**Crystals that contain scandium: volume per atom and band gap**

We calculated the volume per atom and band gap of 16 crystals that contain scandium with PBEsol, using VASP 6.6.1. The table collects the results. Mean atomic mass comes straight from the formula, not from the calculations.

```
crystal     structure  mean atomic mass (u)  volume per atom (Å³)  band gap (eV)
ScB12           Fm-3m                    13                 7.724          0.000
LiScF4           R-3m                    21                10.987          5.998
ScAl2N3          Immm                    23                 9.358          1.260
ScN           WC type                    29                11.492          0.000
Sc5GaN6          Amm2                    32                12.838          0.662
LaSc4AlN6        C2/m                    36                11.994          0.318
Sc3Al4Ni        Im-3m                    38                17.265          0.000
ScAlIn2O6          Cm                    40                11.834          2.198
YScIn2N4         P2/m                    52                12.649          1.778
LaScTa2O8         I-4                    56                12.229          3.777
NaScMn4As4       C2/m                    59                15.542          0.000
ScZn2Ge2       I4/mmm                    64                17.219          0.000
ScAgSe2         P-3m1                    78                20.809          0.390
ScTaGa2        Pmn2_1                    91                17.423          0.000
ScTaGa2Pd2     Pmc2_1                    96                16.078          0.000
ScTaSn2        Pmn2_1                   116                21.180          0.000
```

The volume per atom ranges from 7.724 Å³ for ScB12 up to 21.180 Å³ for ScTaSn2. Crystals with a larger volume per atom mostly have a higher mean atomic mass too. Sc5GaN6 and ScAlIn2O6 go against this. Sc5GaN6 has the larger volume per atom, 12.838 Å³ to 11.834 Å³, while its mean atomic mass of 32 u is lower than the 40 u of ScAlIn2O6. Compare Sc3Al4Ni with LaScTa2O8 as well. The volume per atom is larger for Sc3Al4Ni (17.265 Å³) than for LaScTa2O8 (12.229 Å³), and still the mean atomic mass of Sc3Al4Ni is lower: 38 u against 56 u. Same volume per atom within a small margin, 17.265 Å³ for Sc3Al4Ni and 17.423 Å³ for ScTaGa2, but a clear gap in mean atomic mass: 38 u and 91 u.